This table collects calculated mean nearest-neighbour distance and work function for 15 films that contain titanium, obtained with r2SCAN in VASP.

| crystal | crystal structure | film | mean nearest-neighbour distance (Å) | work function (eV) |
|---|---|---|---|---|
| ZrTiNbN3(110) | I4mm | 4.4 Å | 2.11 | 2.632 |
| TiAl(101) | P4/mmm | 11.5 Å | 2.78 | 4.349 |
| TiW(100) | Cmmm | 7.9 Å | 2.64 | 3.761 |
| ZrTi2N3(100) | C2/m | 19.6 Å | 2.11 | 2.354 |
| Hf2TiCN2(11-20) | P3m1 | 6.3 Å | 2.07 | 3.376 |
| TiC(001) | rock salt | 10.7 Å | 2.13 | 4.627 |
| Ti2AlCu(001) | P2_1/m | 22.5 Å | 2.63 | 4.121 |
| Zr2HfTiO8(010) | Cmmm | 3.4 Å | 1.99 | 5.699 |
| TiAlCoCu(110) | Pmm2 | 8.7 Å | 2.40 | 4.452 |
| TiAu4(110) | I4/m | 4.6 Å | 2.72 | 4.667 |
| TiTaSi4(100) | C2/m | 6.8 Å | 2.56 | 4.377 |
| TiNbC2(11-20) | R-3m | 6.2 Å | 2.07 | 3.789 |
| TiSb2(101) | I4/mcm | 10.8 Å | 2.81 | 4.319 |
| TiW3(100) | C2/m | 13.4 Å | 2.69 | 4.786 |
| TiSi2(001) | Cmcm | 7.1 Å | 2.45 | 4.518 |

The largest work function in the table belongs to Zr2HfTiO8(010) (5.699 eV), the smallest to ZrTi2N3(100) (2.354 eV). No clear tendency links the mean nearest-neighbour distance of these crystals to their work function.

Almost the same mean nearest-neighbour distance (2.11 Å for ZrTiNbN3(110), 2.13 Å for TiC(001)) goes with a clearly different work function (2.632 eV against 4.627 eV). The mean work function is 2.787 eV among the 3 crystals that contain nitrogen and 4.455 eV among the others.